### Table: change in volume per atom and distance to the site's neighbours for point defects in crystals that contain magnesium

What follows are 11 point defects in crystals that contain magnesium with their change in volume per atom and distance to the site's neighbours. Every value comes from our own PET-OMat-S calculations in UPET.

```
crystal	crystal structure	defect	change in volume (%)	mean distance to neighbours (Å)
Mg	hcp	2.78% Ag	-1.327	3.11
Mg2TeS	Cm	25% Bi	0.318	2.83
MgZnSe2	P4/mmm	Cl-doped, cell of 32 atoms	0.331	2.81
MgZn3Te4	P-43m	16.7% Ga	2.093	2.80
MgCuSb	half-Heusler	25% Ag	-0.328	2.70
MgGeP2	I-42d	25% Ag	-0.735	2.50
MgFeB4	P6/mmm	Mn-doped, cell of 24 atoms	-2.879	2.40
Mg2SnO4	Imma	Cu-doped, cell of 28 atoms	0.018	2.04
MgZn3O4	Pm	12.5% N	0.161	1.98
MgTiN2	Pnma	12.5% V	-0.650	1.98
Mg3Ti2O7	Cmc2_1	25% V	-0.512	1.96
```

Of all the entries, Mg with 2.78% Ag has the largest distance to the site's neighbours, at 3.11 Å, and Mg3Ti2O7 with 25% V has the smallest, at 1.96 Å. We see no clear connection between the change in volume per atom and the distance to the site's neighbours in these crystals. For the 3 entries that contain oxygen, the mean distance to the site's neighbours comes to 1.99 Å. For all other entries it is 2.64 Å.